Crystals of two elements: minimum optical phonon frequency, maximum zone-centre phonon frequency without LO shift and mean nearest-neighbour distance

This table holds minimum optical phonon frequency, maximum zone-centre phonon frequency without LO shift and mean nearest-neighbour distance for 13 crystals of two elements. The values come from r2SCAN calculations run in VASP.

```
crystal	min. optical phonon at Γ (cm⁻¹)	max. phonon at Γ, no LO shift (cm⁻¹)	mean nearest-neighbour distance (Å)
K3Bi (P6_3/mmc)	29.4	128.17	3.6072
AlIn3 (Cu3Au type)	43.7	135.50	3.2422
Pt2W (I4/mmm)	62.9	177.70	2.7389
Cu3Pd (Cu3Au type)	149.9	243.73	2.6010
Fe3Sn (Fm-3m)	174.5	253.90	2.6120
RuSn2 (rutile)	47.3	256.32	2.6061
VPt (Pmma)	82.0	257.85	2.6661
Ti3Ga (P6_3/mmc)	142.3	299.18	2.7852
RuAs2 (Pnnm)	134.0	302.93	2.4564
AlSb (wurtzite)	50.4	324.67	2.6748
BaAl4 (I4/mmm)	73.9	329.29	2.8756
Si3Ge (Pmn2_1)	102.9	502.74	2.3626
TaB2 (P6/mmm)	407.2	811.58	2.0019
```

In most pairs, the crystal with the higher minimum optical phonon frequency has the smaller mean nearest-neighbour distance. The tendency does not hold for Ti3Ga and RuSn2. The minimum optical phonon frequency of Ti3Ga is higher, at 142.3 cm⁻¹ against 47.3 cm⁻¹, but its mean nearest-neighbour distance is larger: 2.7852 Å against 2.6061 Å. Fe3Sn and Si3Ge also go against the tendency. The minimum optical phonon frequency of Fe3Sn is higher, at 174.5 cm⁻¹ compared with 102.9 cm⁻¹ for Si3Ge, but its mean nearest-neighbour distance is larger, with 2.6120 Å against 2.3626 Å. The mean nearest-neighbour distance ranges from 2.0019 Å for TaB2 up to 3.6072 Å for K3Bi.